Surface energy and mean nearest-neighbour distance for films that contain nickel

The table lists the surface energy and mean nearest-neighbour distance of 7 films that contain nickel, calculated with MACE-MPA-0 in MACE.

| crystal | crystal structure | film | surface energy (J/m²) | mean nearest-neighbour distance (Å) |
|---|---|---|---|---|
| Li2NiAuO4(100) | I-4m2 | 8.6 Å | 0.3 | 2.053 |
| NiMoP2(11-20) | P6_3/mmc | 5.0 Å | 1.7 | 2.286 |
| NiSi(110) | P2_13 | 9.5 Å | 1.4 | 2.309 |
| NiGe(100) | Pnma | 10.6 Å | 1.6 | 2.378 |
| ZrNiSi2(100) | Pmn2_1 | 3.8 Å | 1.6 | 2.422 |
| Ti3NiPt2Ge3(100) | I-4m2 | 4.1 Å | 1.5 | 2.432 |
| Ni3Te2(010) | P2_1/m | 11.5 Å | 0.7 | 2.484 |

The mean nearest-neighbour distance shows no clear dependence on the surface energy in these data. The largest mean nearest-neighbour distance belongs to Ni3Te2(010) (2.484 Å), the smallest mean nearest-neighbour distance to Li2NiAuO4(100) (2.053 Å).